### Table of mean nearest-neighbour distance, Fermi velocity and density of states near the Fermi level for crystals of the CsCl type

Calculated with revPBE in SIESTA 5.4.2, the mean nearest-neighbour distance, Fermi velocity and density of states near the Fermi level of 7 crystals of the CsCl type are set out below. The column of mean atomic mass follows directly from each formula rather than from the calculations.

```
crystal  mean nearest-neighbour distance (Å)  mean Fermi velocity (×10⁵ m/s)  DOS within 0.2 eV of the Fermi level (states/eV per atom)  mean atomic mass (u)
AlCo                                  2.4840                           3.003                                                       0.46                 42.96
NbV                                   2.7607                           3.847                                                       1.91                 71.92
PdPt                                  2.7379                           4.621                                                       1.26                150.75
ZrRh                                  2.8662                           5.340                                                       0.98                 97.07
YCu                                   3.0155                           5.721                                                       0.60                 76.23
ZrRu                                  2.8457                           5.839                                                       0.31                 96.15
ZrIr                                  2.8652                           5.841                                                       0.93                141.72
```

At 3.0155 Å, the mean nearest-neighbour distance of YCu is the largest in the table. The mean nearest-neighbour distance of AlCo, at 2.4840 Å, is the smallest. On the whole, a higher Fermi velocity goes with a larger mean nearest-neighbour distance. ZrRu is an exception: its Fermi velocity is higher than that of ZrRh (5.839 ×10⁵ m/s against 5.340 ×10⁵ m/s), yet its mean nearest-neighbour distance is smaller (2.8457 Å against 2.8662 Å). ZrIr and YCu likewise break the trend. The Fermi velocity of ZrIr is higher, at 5.841 ×10⁵ m/s compared with 5.721 ×10⁵ m/s, whereas its mean nearest-neighbour distance is smaller: 2.8652 Å against 3.0155 Å for YCu.